Table of maximum gap near the Fermi level and maximum atomic spin moment for point defects in crystals that contain oxygen

This page collects maximum gap near the Fermi level and maximum atomic spin moment for 10 point defects in crystals that contain oxygen. All values come from PBEsol calculations in VASP 6.6.1. We take the structures from an earlier relaxation with r2SCAN.

| crystal | crystal structure | defect | max. gap near the Fermi level (eV) | max. spin moment of an atom (μB) |
|---|---|---|---|---|
| AgReO4 | I4_1/a | Ag vacancy, cell of 47 atoms | 2.2 | 0.108 |
| CaSb2O6 | P-31m | Ge-doped, cell of 72 atoms | 2.8 | 0.111 |
| MgO2 | Pa-3 | Li interstitial, cell of 25 atoms | 2.0 | 0.137 |
| NaTi2BiO6 | R3 | Na-on-Ti antisite (6-fold site), cell of 30 atoms | 1.3 | 0.258 |
| Si2GeO6 | C2 | Bi-doped, cell of 36 atoms | 3.5 | 0.278 |
| Y2Si2O7 | C2/m | 25% Ga | 4.5 | 0.335 |
| HfO2 | I4_1/amd | Hf vacancy, cell of 29 atoms | 3.8 | 0.546 |
| ZrHf3O8 | I-42m | Hf vacancy (site 2 of 2), cell of 47 atoms | 3.6 | 0.585 |
| Li2ZrTeO6 | R3 | Te vacancy, cell of 39 atoms | 2.0 | 0.687 |
| VCrO4 | Cmcm | 25% Hf | 0.6 | 2.634 |

The maximum gap near the Fermi level ranges from 0.6 eV for VCrO4 with 25% Hf to 4.5 eV for Y2Si2O7 with 25% Ga. We find no clear link between maximum atomic spin moment and maximum gap near the Fermi level in these data.